### Crystals that contain aluminium compared by band gap and effective hole mass

Calculations with WC in SIESTA 5.4.2 give the band gap and effective hole mass shown here. The set holds 10 crystals that contain aluminium. Before these calculations, the crystal structures had been relaxed with another method, PBE. Unlike the other values, the mean atomic mass is not computed. It is read off the formula.

| crystal | structure | band gap (eV) | mean atomic mass (u) | hole mass (mₑ) |
|---|---|---|---|---|
| Al3GaO6 | Cm | 3.48 | 24.67 | 4.044 |
| CrAlCdS4 | Imma | 1.02 | 45.66 | 0.986 |
| Al2In3As2P3 | R3m | 0.53 | 64.12 | 0.152 |
| Al3Ga3AsP5 | Pmm2 | 1.32 | 43.33 | 0.261 |
| Sc2AlGaIn2N6 | Pmm2 | 1.40 | 41.69 | 0.476 |
| GaAlN2 | Pmn2_1 | 2.79 | 31.18 | 0.578 |
| Al6GaAs6P | Imm2 | 1.35 | 50.87 | 0.245 |
| AlGaSe3 | Cc | 1.21 | 66.72 | 1.173 |
| Al2SeS | Pmn2_1 | 1.63 | 41.25 | 0.971 |
| AlGaS3 | Cc | 2.07 | 38.58 | 1.538 |

Band gap spans from 0.53 eV for Al2In3As2P3 to 3.48 eV for Al3GaO6. So Al3GaO6 has the largest band gap and Al2In3As2P3 the smallest band gap. In most cases, the band gap is smaller when the mean atomic mass is higher. This is a tendency, not a law. Al6GaAs6P goes against this. Its mean atomic mass is higher than that of CrAlCdS4, 50.87 u against 45.66 u. Yet its band gap is larger: 1.35 eV against 1.02 eV. Of the crystals listed, 7 contain gallium. On average their band gap is 1.95 eV, against 1.06 eV for the rest.